### Lattice parameter a and density for a set of crystals of space group R-3c that contain sulfur

For 7 crystals of space group R-3c that contain sulfur we computed the lattice parameter a and density at the PBEsol level in CP2K 2026.2. The results are given in the following table. The mean atomic mass column is derived from the formula alone and is not part of the computed results.

```
crystal  mean atomic mass (u)   a (Å)  density (g/cm³)
Al2S3                      30  6.0606              2.9
FeCS3                      33  5.3459              4.2
Ga2S3                      47  6.1570              4.3
LuScS3                     63  6.7929              4.6
LiBiS3                     62  7.3286              4.7
In2S3                      65  6.6140              4.9
Rh2S3                      60  5.9611              6.2
```

The density is highest for Rh2S3 (6.2 g/cm³) and lowest for Al2S3 (2.9 g/cm³). Crystals with a higher mean atomic mass tend to have a higher density as well, though not in every case. The trend does not hold for LuScS3 and Rh2S3. The mean atomic mass is 63 u for LuScS3 and 60 u for Rh2S3, while the density is 4.6 g/cm³ for LuScS3, which is lower than the 6.2 g/cm³ of Rh2S3. LuScS3 has the heavier atoms but still the lower density, since they are spread over 22.7 Å³ per atom, compared with 16.1 Å³ in Rh2S3. The series Al2S3 2.9 g/cm³, Ga2S3 4.3 g/cm³, In2S3 4.9 g/cm³ differs in one element only, taken further down the same group each time. The density goes up at each step.